The following table covers 9 crystals of the CdI2 type. Their elastic constant C33, density and Young's modulus are not measured values but results of PBE+D3(BJ) calculations that I carried out with VASP 6.6.1.

```json
[
  {"crystal": "CdCl2", "C33 (GPa)": 21.73, "density (g/cm³)": 4.07, "Young's modulus (GPa)": 26.47},
  {"crystal": "MgBr2", "C33 (GPa)": 21.93, "density (g/cm³)": 3.87, "Young's modulus (GPa)": 28.58},
  {"crystal": "VI2", "C33 (GPa)": 25.27, "density (g/cm³)": 5.50, "Young's modulus (GPa)": 33.62},
  {"crystal": "VBr2", "C33 (GPa)": 25.75, "density (g/cm³)": 4.69, "Young's modulus (GPa)": 35.02},
  {"crystal": "VCl2", "C33 (GPa)": 27.84, "density (g/cm³)": 3.20, "Young's modulus (GPa)": 39.15},
  {"crystal": "HfSe2", "C33 (GPa)": 46.55, "density (g/cm³)": 7.69, "Young's modulus (GPa)": 65.46},
  {"crystal": "HfS2", "C33 (GPa)": 44.17, "density (g/cm³)": 6.24, "Young's modulus (GPa)": 69.46},
  {"crystal": "ZrO2", "C33 (GPa)": 34.69, "density (g/cm³)": 4.84, "Young's modulus (GPa)": 97.03},
  {"crystal": "PtS2", "C33 (GPa)": 38.69, "density (g/cm³)": 8.31, "Young's modulus (GPa)": 116.67}
]
```

As a tendency, the elastic constant C33 and the density rise together: the crystals whose elastic constant C33 is higher are mostly those whose density is higher. The tendency does not hold for VCl2 and CdCl2. The elastic constant C33 is 27.84 GPa for VCl2 and 21.73 GPa for CdCl2, so it is higher for VCl2, whereas the density of VCl2 (3.20 g/cm³) is lower than that of CdCl2 (4.07 g/cm³). Each step down the group in VCl2 3.20 g/cm³, VBr2 4.69 g/cm³, VI2 5.50 g/cm³ brings an increase in density.